I ran PBE calculations in Quantum ESPRESSO for 11 crystals of three elements, and the table gives the resulting estimated Vickers hardness, elastic constant C13 and elastic constant C12.

\begin{tabular}{lrrr}
\hline
crystal & estimated Vickers hardness (GPa) & C13 (GPa) & C12 (GPa) \\
\hline
SiGeSn2 (R3m) & 4.8 & 22.1 & 29.6 \\
Al5As3P2 (R3m) & 6.4 & 36.3 & 44.8 \\
Al2AsP (R3m) & 6.6 & 37.1 & 45.9 \\
Al2SbAs (P-4m2) & 5.1 & 41.3 & 21.6 \\
AlGa2As3 (I-4m2) & 6.1 & 44.7 & 21.5 \\
Al2SbP (P-4m2) & 5.5 & 45.5 & 23.7 \\
GaInP2 (P-4m2) & 5.9 & 49.2 & 25.7 \\
Al3As2P (I-4m2) & 6.4 & 52.7 & 27.7 \\
AlGa2P3 (I-4m2) & 7.5 & 55.4 & 27.1 \\
Al3P2N (I-4m2) & 8.5 & 79.5 & 50.3 \\
Ga2InN3 (P6\_3mc) & 11.8 & 81.8 & 98.3 \\
\hline
\end{tabular}

Crystals with a higher elastic constant C13 mostly had a higher estimated Vickers hardness as well. GaInP2 and Al2AsP did not fit this. The elastic constant C13 of GaInP2 was higher (49.2 GPa against 37.1 GPa), but its estimated Vickers hardness was lower, 5.9 GPa against 6.6 GPa.